Calculations with PBEsol in Quantum ESPRESSO 7.5 gave the surface energy and mean nearest-neighbour distance of 12 films with (11-20) faces that contain nitrogen. The table shows the results.

```
crystal,crystal structure,film,surface energy (J/m²),mean nearest-neighbour distance (Å)
TaNbN2(11-20),P-6m2,8.8 Å,3.34,2.14
TiNbN2(11-20),P-6m2,4.4 Å,2.92,2.03
TiMoN2(11-20),P-6m2,8.5 Å,2.92,2.06
Hf4Al2CN(11-20),P-3m1,4.8 Å,2.37,2.29
MoN(11-20),WC type,8.5 Å,2.24,2.10
GaAl3N4(11-20),P3m1,6.3 Å,2.24,1.83
AlGa2N3(11-20),P3m1,7.9 Å,2.10,1.87
WN(11-20),WC type,10.0 Å,2.05,2.14
Sr2N(11-20),R-3m,3.8 Å,0.45,2.34
Ba2N(11-20),R-3m,11.8 Å,0.28,2.53
In2SbN(11-20),R3m,3.9 Å,0.24,2.25
B2PN(11-20),P3m1,8.6 Å,0.07,1.63
```

The surface energy and the mean nearest-neighbour distance appear unrelated in this table. In this table, the mean nearest-neighbour distance of Ba2N(11-20) is the largest, at 2.53 Å. That of B2PN(11-20) is the smallest, at 1.63 Å.